We look at the change in volume per atom, density of states near the Fermi level and substitution energy of 7 germanium-doped crystals. The numbers are calculated, not measured. The method is PBEsol, and the program is the unnamed code.

| crystal | crystal structure | defect | change in volume (%) | DOS within 0.4 eV of the Fermi level (states/eV per atom) | substitution energy (eV) |
|---|---|---|---|---|---|
| Ti5Ga4 | P6_3/mcm | Ge-doped, cell of 36 atoms | 0.0 | 1.02 | -0.7 |
| Co | hcp | Ge-doped, cell of 36 atoms | 0.5 | 1.00 | -0.6 |
| CaSb2 | Cmcm | Ge-doped, cell of 24 atoms | -1.0 | 0.31 | 0.3 |
| NiSi | Pnma | Ge-doped, cell of 32 atoms | 0.7 | 0.27 | 0.5 |
| CoSi2 | fluorite | Ge-doped, cell of 24 atoms | 3.9 | 0.23 | 2.6 |
| AlCu | C2/m | Ge-doped, cell of 30 atoms | 0.4 | 0.23 | 0.7 |
| ZnSiSb2 | R3m | Ge-doped, cell of 52 atoms | 0.3 | 0.23 | -0.2 |

Split the table into two groups. The 3 crystals that contain silicon average 0.24 states/eV per atom in density of states near the Fermi level. The rest average 0.64 states/eV per atom. The density of states near the Fermi level and the substitution energy tend to move in opposite directions. A higher density of states near the Fermi level mostly comes with a lower substitution energy. Compare Ge-doped NiSi with Ge-doped ZnSiSb2. The density of states near the Fermi level of Ge-doped NiSi is higher, 0.27 states/eV per atom against 0.23 states/eV per atom. But the substitution energy of Ge-doped NiSi is higher, 0.5 eV against -0.2 eV. Each defect is neutral. The reference for its energy is exchange of atoms with the pure elements.